Calculated minimum direct gaps of crystals of four elements

Using GPAW and revPBE, we obtained the minimum direct gaps of 14 crystals of four elements, listed in the table that follows. The geometries used throughout were relaxed beforehand with PBE, a different method from the one used for the properties. The mean atomic mass needs no calculation beyond the formula of each crystal.

| crystal | minimum direct gap (eV) | mean atomic mass (u) |
|---|---|---|
| MgZn2CdO4 (Amm2) | 0.821 | 41.4 |
| TiZnSeC (R3m) | 0.991 | 51.1 |
| Be3Cd3Se5S (P3m1) | 1.015 | 65.9 |
| ZnGaS2Cl (P2/m) | 1.109 | 46.9 |
| Ba3HfSn2O9 (Cmmm) | 2.112 | 64.8 |
| MgZnGe2O6 (Pmc2_1) | 2.319 | 33.1 |
| CaZrSO2 (P4/mmm) | 2.595 | 39.1 |
| Ba2SrTi3O9 (Amm2) | 2.678 | 43.3 |
| Ba2ScNbO6 (Fm-3m) | 2.718 | 50.9 |
| K3NaCr2O8 (P-3m1) | 2.949 | 26.6 |
| BaCaZr2O6 (Cmmm) | 3.357 | 45.6 |
| BaZr2PbO6 (P4/mmm) | 3.410 | 62.3 |
| KScHf2O6 (Amm2) | 3.655 | 53.7 |
| LaY2ScO6 (P3m1) | 3.762 | 45.8 |

The mean atomic mass and the minimum direct gap vary largely independently of each other across the table. TiZnSeC (51.1 u) and Ba2ScNbO6 (50.9 u) match closely in mean atomic mass. Their minimum direct gap, however, is 0.991 eV and 2.718 eV, respectively. Splitting the table, we find a mean minimum direct gap of 2.761 eV for the 11 crystals that contain oxygen and of 1.038 eV for all others. The minimum direct gap ranges from 0.821 eV for MgZn2CdO4 to 3.762 eV for LaY2ScO6.